We calculated the density, Young's modulus and Poisson's ratio of 12 crystals of space group C2/m that contain ruthenium with PET-OMat-S, using UPET, and collect the results here.

| crystal | density (g/cm³) | Young's modulus (GPa) | Poisson's ratio |
|---|---|---|---|
| Sr3Ru2S7 | 4.351 | 53.0 | 0.357 |
| Ru2PbAs2H2O10 | 5.766 | 94.6 | 0.317 |
| Ni3RuSi8 | 5.041 | 113.4 | 0.380 |
| Co2NiRuSi8 | 5.113 | 129.5 | 0.361 |
| Co3RuSi8 | 5.124 | 132.4 | 0.359 |
| Co4RuSi10 | 5.178 | 162.0 | 0.328 |
| Cu3Ru | 9.694 | 163.4 | 0.340 |
| Ni7RuSi4 | 7.651 | 195.9 | 0.342 |
| CoNi2Ru | 9.905 | 260.7 | 0.283 |
| Al5Co2Ru3 | 7.182 | 268.9 | 0.260 |
| NiPtRu2 | 13.957 | 316.8 | 0.298 |
| Ru3OsP8 | 6.934 | 326.1 | 0.218 |

If you sort the crystals by density, the Young's modulus mostly increases along with it, though a few crystals break the pattern. Compare Cu3Ru and Ru3OsP8. The density is higher for Cu3Ru (9.694 g/cm³ against 6.934 g/cm³), but the Young's modulus of Cu3Ru is lower (163.4 GPa against 326.1 GPa), contrary to the trend. Taking only the 5 crystals that contain silicon, the mean density is 5.621 g/cm³. The remaining crystals average 8.256 g/cm³. Of all the crystals listed, NiPtRu2 has the highest density (13.957 g/cm³) and Sr3Ru2S7 the lowest (4.351 g/cm³).